Density, volume per atom, density of states near the Fermi level and formation energy of crystals of two elements

We calculated the density, volume per atom, density of states near the Fermi level and formation energy of 15 crystals of two elements. The method was PBE. The calculations ran in VASP 6.6.1.

| crystal | density (g/cm³) | volume per atom (Å³) | DOS within 0.2 eV of the Fermi level (states/eV per atom) | formation energy (eV/atom) |
|---|---|---|---|---|
| TaB2 (P6/mmm) | 12.140 | 9.24 | 0.3 | -0.64 |
| CrSi (CsCl type) | 5.540 | 12.00 | 1.1 | -0.05 |
| MnGa (P4/mmm) | 7.688 | 13.46 | 0.5 | -0.14 |
| TaW4 (R-3m) | 18.445 | 16.50 | 0.4 | -0.07 |
| Al2Ga (CdI2 type) | 4.003 | 17.10 | 0.4 | 0.02 |
| Al3Ag2 (C2/m) | 5.722 | 17.22 | 0.3 | -0.01 |
| CuSe (NiAs type) | 6.867 | 17.23 | 0.6 | -0.06 |
| Zr2Ag (Cmmm) | 7.654 | 20.99 | 1.5 | 0.05 |
| Zn2Bi (P6/mmm) | 8.543 | 22.01 | 0.4 | 0.15 |
| PtGe (zinc blende) | 9.974 | 22.29 | 0.4 | -0.19 |
| LaAl2 (cubic Laves) | 4.742 | 22.51 | 0.6 | -0.51 |
| GaHg (P2_13) | 9.652 | 23.25 | 0.4 | 0.09 |
| Ge2Sn (P3m1) | 5.219 | 28.00 | 0.1 | 0.04 |
| SnPb (R-3m) | 8.986 | 30.11 | 0.5 | 0.04 |
| SnBi (R-3m) | 8.994 | 30.25 | 0.6 | 0.12 |

No crystal in the table has a density above that of TaW4, which is 18.445 g/cm³. No crystal has one below that of Al2Ga, which is 4.003 g/cm³. For these crystals, knowing the density does not help to guess the density of states near the Fermi level.

A similar density does not mean a similar density of states near the Fermi level. MnGa and Zr2Ag show this. Their densities are 7.688 g/cm³ and 7.654 g/cm³, their densities of states near the Fermi level 0.5 states/eV per atom and 1.5 states/eV per atom. Take the 3 crystals that contain aluminium. Their densities average 4.822 g/cm³. The remaining crystals average 9.142 g/cm³.